### Films with (100) faces that contain ruthenium: calculated density of states near the Fermi level and net spin moment per atom

The table lists the density of states near the Fermi level and net spin moment per atom of 11 films with (100) faces that contain ruthenium, calculated at the PBE level with VASP 6.6.1.

| crystal | crystal structure | film | DOS within 0.2 eV of the Fermi level (states/eV per atom) | net moment per atom (μB) |
|---|---|---|---|---|
| Fe2Ru(100) | Fmmm | 4.3 Å | 1.7 | 1.81 |
| FeCo5Ru(100) | – | 8 Å, Ru at the surface | 1.3 | 1.80 |
| Ni2PtRu(100) | – | 9 Å, Ru at the surface | 1.7 | 0.67 |
| CoIrRu(100) | Imm2 | 5.4 Å | 1.6 | 0.55 |
| Pd2Pt2Ru(100) | – | 8 Å, Ru at the surface | 1.6 | 0.37 |
| Al2CoCuRu2(100) | Cmmm | 8.2 Å | 1.1 | 0.35 |
| PtRuO4(100) | Cmmm | 6.4 Å | 0.6 | 0.16 |
| Co2PtRuSi4(100) | – | 9 Å, Pt at the surface | 0.6 | 0.15 |
| Co2PdRuSi4(100) | – | 9 Å, Pd at the surface | 0.6 | 0.13 |
| Ru3W3S2O10(100) | – | 10 Å, S at the surface | 0.3 | 0.12 |
| Ru3W3Se2O10(100) | – | 10 Å, Se at the surface | 0.5 | 0.11 |

In general, the density of states near the Fermi level is higher where the net spin moment per atom is larger, although the relation is not strict. One departure from the trend concerns FeCo5Ru(100) and CoIrRu(100): the net spin moment per atom of FeCo5Ru(100) is larger (1.80 μB versus 0.55 μB), yet its density of states near the Fermi level (1.3 states/eV per atom) is lower than that of CoIrRu(100) (1.6 states/eV per atom). The 3 crystals that contain oxygen have a mean density of states near the Fermi level of 0.5 states/eV per atom, compared with 1.3 states/eV per atom for the remaining entries.